The table below lists density, Debye temperature and refractive index for 12 crystals that contain sulfur. These are calculated values, obtained with r2SCAN using the unnamed plane-wave code.

| crystal | structure | density (g/cm³) | elastic Debye temperature (K) | long-wavelength refractive index |
|---|---|---|---|---|
| K2NaSbS4 | I-42m | 2.71 | 184.1 | 1.967 |
| InPS4 | I-4 | 3.04 | 235.5 | 2.262 |
| Be3CdSeS3 | R3m | 3.74 | 429.3 | 2.345 |
| MgCdSeS | Pmm2 | 4.00 | 237.4 | 2.204 |
| BaS | rock salt | 4.24 | 254.5 | 2.092 |
| SnS2 | Fd-3m | 4.27 | 303.0 | 2.526 |
| MgCd2Se2S | I-4m2 | 4.54 | 214.0 | 2.297 |
| CdS | wurtzite | 4.72 | 215.9 | 2.324 |
| CdS | P6_3mc | 4.72 | 216.7 | 2.341 |
| Be2CdHgS4 | P3m1 | 4.84 | 299.9 | 2.426 |
| BeCd3Se2S2 | Cmm2 | 4.97 | 246.9 | 2.426 |
| HfSO | P2_13 | 8.21 | 377.4 | 2.556 |

On the whole, the refractive index rises along with the Debye temperature: where the Debye temperature is higher, the refractive index is usually higher too. An example that does not fit is BaS against CdS (wurtzite): 254.5 K against 215.9 K in Debye temperature, but 2.092 against 2.324 in refractive index, so the refractive index of BaS is lower.

Some of these crystals exist only on paper, and calculations like these do not show whether all of them can be made.